### Table of energy above the bulk and mean nearest-neighbour distance for sheets that contain selenium

The table lists energy above the bulk and mean nearest-neighbour distance for 13 sheets that contain selenium. I calculated every value with SevenNet-l3i5+D3(BJ), running SevenNet.

| crystal | form | energy above the bulk (J/m²) | mean nearest-neighbour distance (Å) |
|---|---|---|---|
| GaSe | single layer | 0.31 | 2.46 |
| W2Se3S | single layer | 0.55 | 2.48 |
| Th2SeS5 | 2 layers | 0.32 | 2.52 |
| MoSe2 | 4 layers | 0.54 | 2.53 |
| PtSnTeSeS2 | single layer | 0.43 | 2.54 |
| GaIn3Se3S | single layer | 0.28 | 2.54 |
| GaIn5Se4S2 | 2 layers | 0.27 | 2.56 |
| HfSeS | 3 layers | 0.43 | 2.59 |
| GaIn3Te2Se2 | single layer | 0.25 | 2.65 |
| BiSb3Te3Se3 | single layer | 0.41 | 2.88 |
| Sb2Te2Se | single layer | 0.43 | 2.95 |
| BiSbTe2Se | 2 layers | 0.42 | 3.01 |
| Bi2Te2Se | single layer | 0.41 | 3.05 |

The largest mean nearest-neighbour distance belongs to Bi2Te2Se (3.05 Å), while GaSe has the smallest (2.46 Å). Between the energy above the bulk and the mean nearest-neighbour distance there is no clear connection in these results.